**Computed defect formation energy, outward shift of the neighbours and maximum shift of a host atom across point defects in crystals that contain silicon**

Here we look at 12 point defects in crystals that contain silicon. Their defect formation energy, outward shift of the neighbours and maximum shift of a host atom were calculated in UPET with PET-OMAD-S, and the table below shows the results.

```json
[
  {"crystal": "Si7Ge", "crystal structure": "Amm2", "defect": "Si vacancy (site 1 of 5), cell of 31 atoms", "defect formation energy (eV)": 2.9, "mean outward shift of neighbours (Å)": -0.573, "max. shift of a host atom (Å)": 2.0},
  {"crystal": "Si2Te", "crystal structure": "–", "defect": "Si-on-Te antisite, sheet, cell of 24 atoms", "defect formation energy (eV)": 1.3, "mean outward shift of neighbours (Å)": -0.140, "max. shift of a host atom (Å)": 0.8},
  {"crystal": "Si2GeC", "crystal structure": "P3m1", "defect": "Si vacancy (next to 4 Ge), cell of 31 atoms", "defect formation energy (eV)": -1.4, "mean outward shift of neighbours (Å)": -0.396, "max. shift of a host atom (Å)": 0.5},
  {"crystal": "SiGe2Sn3", "crystal structure": "P3m1", "defect": "Ge vacancy (next to 1 Ge and 3 Sn), cell of 23 atoms", "defect formation energy (eV)": 1.3, "mean outward shift of neighbours (Å)": -0.433, "max. shift of a host atom (Å)": 0.5},
  {"crystal": "Si4GeC3", "crystal structure": "P-43m", "defect": "C-on-Si antisite, cell of 32 atoms", "defect formation energy (eV)": 3.1, "mean outward shift of neighbours (Å)": -0.259, "max. shift of a host atom (Å)": 0.3},
  {"crystal": "Li2Si", "crystal structure": "R-3m", "defect": "Si-on-Li antisite (11-fold site), cell of 24 atoms", "defect formation energy (eV)": 0.7, "mean outward shift of neighbours (Å)": -0.028, "max. shift of a host atom (Å)": 0.2},
  {"crystal": "TaSi5C6", "crystal structure": "P3m1", "defect": "Si-on-Ta antisite, cell of 48 atoms", "defect formation energy (eV)": -0.4, "mean outward shift of neighbours (Å)": -0.142, "max. shift of a host atom (Å)": 0.2},
  {"crystal": "LiRh2Si2", "crystal structure": "P4/mbm", "defect": "Li-on-Si antisite, cell of 30 atoms", "defect formation energy (eV)": 0.3, "mean outward shift of neighbours (Å)": 0.006, "max. shift of a host atom (Å)": 0.2},
  {"crystal": "Ti2SiGe", "crystal structure": "P2_1/m", "defect": "Ti vacancy (site 4 of 4), cell of 31 atoms", "defect formation energy (eV)": 2.6, "mean outward shift of neighbours (Å)": -0.078, "max. shift of a host atom (Å)": 0.2},
  {"crystal": "Ti3TaSi4", "crystal structure": "Pmmm", "defect": "Ti vacancy (site 1 of 3), cell of 31 atoms", "defect formation energy (eV)": 2.1, "mean outward shift of neighbours (Å)": -0.059, "max. shift of a host atom (Å)": 0.1},
  {"crystal": "WMo2Si6", "crystal structure": "C222", "defect": "W vacancy, cell of 35 atoms", "defect formation energy (eV)": 2.7, "mean outward shift of neighbours (Å)": -0.075, "max. shift of a host atom (Å)": 0.1},
  {"crystal": "W3Si4Ge2", "crystal structure": "Fmm2", "defect": "Ge-on-Si antisite (next to 5 Si and 5 W), cell of 27 atoms", "defect formation energy (eV)": 0.6, "mean outward shift of neighbours (Å)": 0.021, "max. shift of a host atom (Å)": 0.0}
]
```

On the whole, the outward shift of the neighbours falls as the maximum shift of a host atom rises: where the maximum shift of a host atom is larger, the outward shift of the neighbours is usually smaller. Contrary to this tendency, the Li-on-Si antisite in LiRh2Si2 has a larger maximum shift of a host atom than the W vacancy in WMo2Si6 (0.2 Å against 0.1 Å), while its outward shift of the neighbours is larger (0.006 Å against −0.075 Å). Of all the crystals here, the Ge-on-Si antisite in W3Si4Ge2 has the largest outward shift of the neighbours (0.021 Å), while the Si vacancy in Si7Ge has the smallest (−0.573 Å). For the 6 crystals in the table that contain germanium, the outward shift of the neighbours averages −0.286 Å. The other crystals have a mean outward shift of the neighbours of −0.073 Å.